The table lists the band gaps of 11 crystals of space group P2/m that contain oxygen, calculated with LDA in GPAW 26.7.0. The structures are relaxed with r2SCAN first and then used as they are. The calculations do not produce the mean atomic mass. The formula determines it.

```
crystal     band gap (eV)  mean atomic mass (u)
Si3GeO8              3.94                 23.74
ZrHf3O8              3.63                 62.89
Si3SnO8              3.08                 27.58
SiGe3O8              2.06                 31.16
HfSi3O8              1.68                 32.56
SiSn3O8              1.17                 42.68
AlIn3Cu4O8           0.59                 47.10
Cd4SiSnO8            0.58                 51.74
Bi4S3O3              0.43                 98.01
Ag4OF                0.00                 77.75
IrRuMo2O8            0.00                 51.10
```

In general, where the band gap is larger, the mean atomic mass is lower. Compare ZrHf3O8 and SiSn3O8. The band gap of ZrHf3O8 is larger, 3.63 eV against 1.17 eV, yet its mean atomic mass of 62.89 u is higher than the 42.68 u of SiSn3O8.